**Point defects in crystals that contain silicon: outward shift of the neighbours and maximum shift of a host atom**

Below are calculated outward shift of the neighbours and maximum shift of a host atom for 16 point defects in crystals that contain silicon. The values come from PET-OMat-S calculations run in UPET.

\begin{tabular}{lrrrr}
\hline
crystal & crystal structure & defect & mean outward shift of neighbours (Å) & max. shift of a host atom (Å) \\
\hline
SiC4 & R-3m & Si vacancy, cell of 69 atoms & -0.13 & 0.28 \\
Si8Ge3C5 & P-4 & Si vacancy (4-fold site), cell of 31 atoms & 0.37 & 0.52 \\
SiSn & zinc blende & Si-on-Sn antisite, cell of 32 atoms & -0.20 & 0.20 \\
Mg2SiSnN4 & I-4 & Si-on-Sn antisite, cell of 40 atoms & -0.28 & 0.28 \\
SiS2 & I-42d & S-on-Si antisite, cell of 24 atoms & 0.13 & 0.49 \\
Si3Sn2C5 & R3m & C-on-Si antisite (site 2 of 3), cell of 30 atoms & -0.22 & 0.28 \\
SiO2 & Fddd & O vacancy (site 2 of 2), cell of 35 atoms & -0.27 & 0.28 \\
SiC & P3m1 & C vacancy (site 5 of 5), cell of 39 atoms & 0.06 & 0.07 \\
Al2Si & CdI2 type & Si vacancy, cell of 26 atoms & -0.12 & 0.30 \\
SiGe & Cm & Ge-on-Si antisite (site 1 of 5), cell of 30 atoms & 0.04 & 0.04 \\
GdPdRuSi2 & I-4m2 & Si vacancy, cell of 24 atoms & 0.02 & 0.09 \\
SiP2 & Pa-3 & P vacancy, cell of 23 atoms & 0.05 & 0.18 \\
Si3Ge & P3m1 & Ge vacancy (next to 1 Ge and 3 Si), cell of 35 atoms & -0.37 & 0.43 \\
SiSn3S8 & – & Si-on-Sn antisite (site 1 of 2), sheet, cell of 24 atoms & -0.21 & 0.22 \\
NiPdSi2 & Pmn2\_1 & Si-on-Pd antisite, cell of 32 atoms & 0.00 & 0.12 \\
Co3NiSi8 & Pmmm & Co vacancy (site 1 of 2), cell of 23 atoms & -0.08 & 0.11 \\
\hline
\end{tabular}

In this set, knowing the maximum shift of a host atom gives no useful indication of the outward shift of the neighbours.